**Sheets that contain oxygen, calculated mean nearest-neighbour distance, ionisation energy and band gap**

In the table, 7 sheets that contain oxygen are given with their mean nearest-neighbour distance, ionisation energy and band gap, which were obtained from WC calculations in SIESTA.

```
crystal  mean nearest-neighbour distance (Å)  ionisation energy (eV)  band gap (eV)
AlClO                                  2.022                    7.69          5.913
PdSeO3                                 1.833                    5.15          0.945
PbSeO3                                 1.930                    6.33          1.065
CrClO                                  2.081                    5.63          0.645
SnO                                    2.255                    5.18          2.965
MgO                                    1.999                    4.62          3.410
PbO                                    2.349                    4.26          2.553
```

The largest band gap in the table is found for AlClO (5.913 eV), the smallest for CrClO (0.645 eV). In this table, mean nearest-neighbour distance and band gap do not appear to be related in any clear way.